Here we list 6 crystals of space group P-1 that contain selenium together with their lattice parameter b and lattice parameter a. The values are results of r2SCAN calculations that we run in VASP.

```json
[
  {"crystal": "WSnTe2Se2", "b (Å)": 7.86, "a (Å)": 7.139},
  {"crystal": "Zn2PHSe5", "b (Å)": 8.02, "a (Å)": 6.544},
  {"crystal": "CuWSe4", "b (Å)": 6.19, "a (Å)": 5.525},
  {"crystal": "Pb8Te6SeS", "b (Å)": 9.07, "a (Å)": 7.863},
  {"crystal": "Na5H7Se4O18", "b (Å)": 7.24, "a (Å)": 5.923},
  {"crystal": "Pt4Se3S", "b (Å)": 6.72, "a (Å)": 6.644}
]
```

Pb8Te6SeS shows the largest lattice parameter a in the table, at 7.863 Å, while CuWSe4 has the smallest, at 5.525 Å. As a rule, where the lattice parameter a is larger, the lattice parameter b is larger too. Compare WSnTe2Se2 with Zn2PHSe5: WSnTe2Se2 has the larger lattice parameter a, 7.139 Å against 6.544 Å, while its lattice parameter b of 7.86 Å is smaller than the 8.02 Å of Zn2PHSe5.